## The effective electron mass and band gap of crystals that contain tellurium

For 13 crystals that contain tellurium, the effective electron mass and band gap were calculated with mBJ, using VASP 6.6.1. The results are collected in the table that follows. Before these calculations, the structures were relaxed with a different method, r2SCAN. No calculation was needed for the mean atomic mass, which is fixed by the composition of each crystal.

| crystal | structure | electron mass (mₑ) | band gap (eV) | mean atomic mass (u) |
|---|---|---|---|---|
| Mg6TeSO12 | R-3 | 0.65 | 4.874 | 24.87 |
| ZrTeH2O6 | R-3 | 1.04 | 3.962 | 31.68 |
| Mg5TeSe4 | I-4m2 | 0.28 | 3.092 | 56.50 |
| AlGaTeSeS | Cc | 0.49 | 2.617 | 67.07 |
| Mg3Zn2CdTe6 | Pm | 0.20 | 2.320 | 90.14 |
| Zn6Te5Se | P31m | 0.19 | 2.281 | 92.44 |
| Zn3TeSe2 | P6_3mc | 0.19 | 1.860 | 80.28 |
| NaLiY2Te4 | Cm | 0.48 | 1.304 | 89.77 |
| In4Te5S | Cm | 0.19 | 1.210 | 112.93 |
| Zn6Te5O | P31m | 0.19 | 1.119 | 87.19 |
| Cd2Pb3Te2Se3 | C2/m | 0.23 | 0.816 | 133.85 |
| ZnHgTeSe | P3m1 | 0.09 | 0.521 | 118.14 |
| Cd2Pb3Te5 | C2/m | 0.20 | 0.383 | 148.44 |

As a rule, though not without exceptions, the band gap rises with the effective electron mass. One departure from the rule concerns Cd2Pb3Te2Se3 and Zn6Te5Se. Although Cd2Pb3Te2Se3 has the larger effective electron mass (0.23 mₑ, compared with 0.19 mₑ), its band gap of 0.816 eV is smaller than the 2.281 eV of Zn6Te5Se. Among these crystals, ZrTeH2O6 has the largest effective electron mass, at 1.04 mₑ, and ZnHgTeSe the smallest, at 0.09 mₑ.